## Crystals of space group Amm2: volume per atom, maximum zone-centre phonon frequency without LO shift, bulk modulus and density

The table lists the volume per atom, maximum zone-centre phonon frequency without LO shift, bulk modulus and density of 12 crystals of space group Amm2. All values were calculated with SevenNet-0 in SevenNet 0.13.0.

| crystal | volume per atom (Å³) | max. phonon at Γ, no LO shift (cm⁻¹) | bulk modulus (GPa) | density (g/cm³) |
|---|---|---|---|---|
| Li8TiGeO8 | 10.14 | 740.2 | 78 | 2.8 |
| Mg2SeSO8 | 12.14 | 1129.2 | 59 | 3.3 |
| Sr3CaHF7 | 16.15 | 840.9 | 66 | 3.7 |
| ZnBe3O4 | 8.61 | 865.2 | 167 | 3.8 |
| Zr3TiSe8 | 30.48 | 265.1 | 17 | 4.3 |
| BaCaSn2O6 | 14.09 | 682.1 | 130 | 6.0 |
| BaSrRu2O6 | 13.15 | 460.7 | 136 | 6.6 |
| MnFe2Co2Ni7 | 11.05 | 286.4 | 150 | 8.7 |
| NiCu2Sn | 13.81 | 226.6 | 138 | 9.2 |
| Cu3Ag3Sn2 | 16.99 | 171.6 | 91 | 9.2 |
| Ta2NbN3 | 11.01 | 570.9 | 331 | 12.5 |
| TaCo5IrMo | 12.34 | 241.1 | 240 | 12.8 |

Crystals with a higher density mostly have a higher bulk modulus as well. Compare Cu3Ag3Sn2 with ZnBe3O4. The density is higher for Cu3Ag3Sn2 (9.2 g/cm³ against 3.8 g/cm³). The bulk modulus is lower for Cu3Ag3Sn2 (91 GPa against 167 GPa). This runs against the tendency. Ta2NbN3 has the highest bulk modulus in the table, at 331 GPa. Zr3TiSe8 has the lowest, at 17 GPa.